### Table: distance to the site's neighbours and maximum gap near the Fermi level of point defects in crystals that contain gallium

Below are 10 point defects in crystals that contain gallium. For each one, the table gives distance to the site's neighbours and maximum gap near the Fermi level. The values come from LDA calculations in CP2K.

```
crystal    crystal structure                                                                 defect  mean distance to neighbours (Å)  max. gap near the Fermi level (eV)
GaS                 P6_3/mmc  Ge-doped, −2.25% biaxial strain in the (0001) plane, cell of 32 atoms                           2.3876                                0.66
Ga3B4P7                I-4m2                                                               12.5% Sn                           2.4211                                0.26
Ga2AsP                   R3m                                                               7.14% Si                           2.3193                                0.79
Ga2In3P5               I-4m2                                                                 10% Te                           2.7442                                0.56
AlGa3P4                P-42m                      8.33% Si, +2.4% biaxial strain in the (001) plane                           2.2850                                0.85
GaN                 wurtzite                        12.5% O, +2% biaxial strain in the (0001) plane                           2.0182                                1.28
GaInSeS                    –                                      As-doped, sheet, cell of 36 atoms                           2.5920                                0.94
Al2GaAs2P              I-4m2                                                                 10% Se                           2.5176                                1.38
GaAlP2                    Pm                                                                 25% Zn                           2.3308                                1.20
GaP              zinc blende                                             Mg-doped, cell of 32 atoms                           2.4569                                1.48
```

Is distance to the site's neighbours related to maximum gap near the Fermi level in this table? Not in any clear way.